For 9 crystals of space group P-6m2, we calculated the transverse speed of sound, maximum zone-centre phonon frequency without LO shift and elastic constant C33. The calculations used PET-OMAD-S and were carried out in UPET.

| crystal | transverse speed of sound (km/s) | max. phonon at Γ, no LO shift (cm⁻¹) | C33 (GPa) |
|---|---|---|---|
| TaW2CN2 | 3.6 | 685 | 743 |
| Mo2AsN | 3.6 | 489 | 535 |
| CuIr3 | 2.8 | 237 | 480 |
| Ta6AlSiC4 | 3.0 | 650 | 339 |
| Zr4AlIn | 2.6 | 276 | 191 |
| Pd2TeSe | 1.2 | 190 | 171 |
| MgCdAsCl | 2.0 | 216 | 104 |
| BaAgAs | 2.0 | 170 | 70 |
| Sn2SbI | 1.6 | 143 | 66 |

There is a clear tendency here. The maximum zone-centre phonon frequency without LO shift is usually higher when the elastic constant C33 is higher. The tendency does not hold for Mo2AsN and Ta6AlSiC4. Of the two, Mo2AsN has the higher elastic constant C33, at 535 GPa compared with 339 GPa. But its maximum zone-centre phonon frequency without LO shift of 489 cm⁻¹ is lower than the 650 cm⁻¹ of Ta6AlSiC4. TaW2CN2 has the highest elastic constant C33 in the table. The lowest belongs to Sn2SbI.